## Electron affinity, ionisation energy and band gap across films that contain germanium

Table below has 9 films that contain germanium. Columns: electron affinity, ionisation energy and band gap. All values calculated with WC in GPAW 26.7.0. Note on geometry. Relaxed earlier with PBE, a different method.

```json
[
  {"crystal": "Ge3N4(0001)", "crystal structure": "P6_3/m", "film": "6.2 Å", "electron affinity (eV)": 5.2, "ionisation energy (eV)": 6.2, "band gap (eV)": 1.1},
  {"crystal": "GeO2(10-11)", "crystal structure": "P3_221", "film": "10.5 Å", "electron affinity (eV)": 6.5, "ionisation energy (eV)": 7.4, "band gap (eV)": 0.8},
  {"crystal": "Ge2Sb2Te5(010)", "crystal structure": "Cm", "film": "12.2 Å", "electron affinity (eV)": 4.0, "ionisation energy (eV)": 4.5, "band gap (eV)": 0.5},
  {"crystal": "GeSnN2(010)", "crystal structure": "Ima2", "film": "11.7 Å", "electron affinity (eV)": 3.9, "ionisation energy (eV)": 4.5, "band gap (eV)": 0.6},
  {"crystal": "SiGe4(100)", "crystal structure": "C2/m", "film": "17.4 Å, H-capped", "electron affinity (eV)": 3.8, "ionisation energy (eV)": 4.3, "band gap (eV)": 0.6},
  {"crystal": "Ge2N2O(010)", "crystal structure": "Cmc2_1", "film": "11.7 Å", "electron affinity (eV)": 4.8, "ionisation energy (eV)": 6.6, "band gap (eV)": 1.8},
  {"crystal": "Si2GeN4(010)", "crystal structure": "P2_1/m", "film": "7.5 Å", "electron affinity (eV)": 4.9, "ionisation energy (eV)": 5.9, "band gap (eV)": 0.9},
  {"crystal": "GeSn2Te2Se(11-20)", "crystal structure": "P3m1", "film": "6.5 Å", "electron affinity (eV)": 4.0, "ionisation energy (eV)": 4.7, "band gap (eV)": 0.6},
  {"crystal": "Si2GeC(100)", "crystal structure": "Pmn2_1", "film": "8.6 Å", "electron affinity (eV)": 4.4, "ionisation energy (eV)": 4.7, "band gap (eV)": 0.4}
]
```

Sorting by band gap roughly sorts by ionisation energy too. A larger band gap mostly goes with a higher ionisation energy. One case that does not fit: SiGe4(100) against Si2GeC(100). The band gap of SiGe4(100) is larger (0.6 eV against 0.4 eV). Its ionisation energy is lower (4.3 eV against 4.7 eV). 4 crystals contain nitrogen. Their mean band gap is 1.1 eV. The others average 0.6 eV.